# Table of substitution energy and gap between filled and empty levels: titanium-doped crystals that contain tellurium

For 6 titanium-doped crystals that contain tellurium we have calculated the substitution energy and gap between filled and empty levels with r2SCAN, and the runs were done in VASP 6.6.1. The results are tabulated below.

```
crystal     crystal structure                      defect  substitution energy (eV)  gap between filled and empty levels (eV)
ScCuTeS                  Pmm2  Ti-doped, cell of 32 atoms                      1.47                                       0.0
Mg2AlAgTe4              I-42m  Ti-doped, cell of 40 atoms                      0.23                                       0.7
HfTe2                   Fd-3m  Ti-doped, cell of 48 atoms                      0.58                                       0.0
GaAgTe2                 I-42d  Ti-doped, cell of 32 atoms                     -0.30                                       0.4
GaInAg2Te4                I-4  Ti-doped, cell of 40 atoms                     -0.32                                       0.5
Mo3Te4                    R-3  Ti-doped, cell of 28 atoms                     -0.74                                       0.0
```

Taking only the 3 crystals that contain silver gives a mean gap between filled and empty levels of 0.5 eV. The rest of the table gives 0.0 eV. Gap between filled and empty levels and substitution energy do not appear to be connected in any clear way across these crystals.